### Calculated values of Young's modulus and elastic constant C13 for crystals of four elements

The following table collects the calculated Young's modulus and elastic constant C13 of 11 crystals of four elements. The calculations were carried out in VASP 6.6.1 at the SG4 level. Calculations of this kind do not establish whether all of these crystals can be made. Some of them exist only on paper.

```
crystal,structure,Young's modulus (GPa),C13 (GPa)
Ga3CuP2S2,P-4m2,109.0,67.62
InCu2BSe4,I-4,78.8,66.52
Ga3CuP2Se2,P-4m2,98.3,60.87
Al4GaAs3P2,I-4m2,106.0,59.50
Ga3CuP2Te2,P-4m2,88.6,53.93
Zn2GaAgTe4,I-42m,53.0,41.18
GaAgHg2Te4,I-42m,41.1,38.86
In4GeSb2Te,I-42m,49.8,33.90
InCdAsTe,R3m,48.7,31.04
GaHgSbTe,R3m,53.8,29.83
Ba2HfSe2S2,I4/mmm,77.8,25.40
```

Crystals with a higher elastic constant C13 tend to have a higher Young's modulus as well. Of GaAgHg2Te4 and Ba2HfSe2S2, it is GaAgHg2Te4 that has the higher elastic constant C13 (38.86 GPa, against 25.40 GPa for Ba2HfSe2S2). Its Young's modulus, however, is lower: 41.1 GPa against 77.8 GPa. For Ga3CuP2S2 and InCu2BSe4, nearly equal values of elastic constant C13 (67.62 GPa, 66.52 GPa) are accompanied by clearly different values of Young's modulus (109.0 GPa, 78.8 GPa). Along Ga3CuP2S2 109.0 GPa, Ga3CuP2Se2 98.3 GPa, Ga3CuP2Te2 88.6 GPa, where only one element changes by descending one group of the periodic table, the Young's modulus decreases at every step.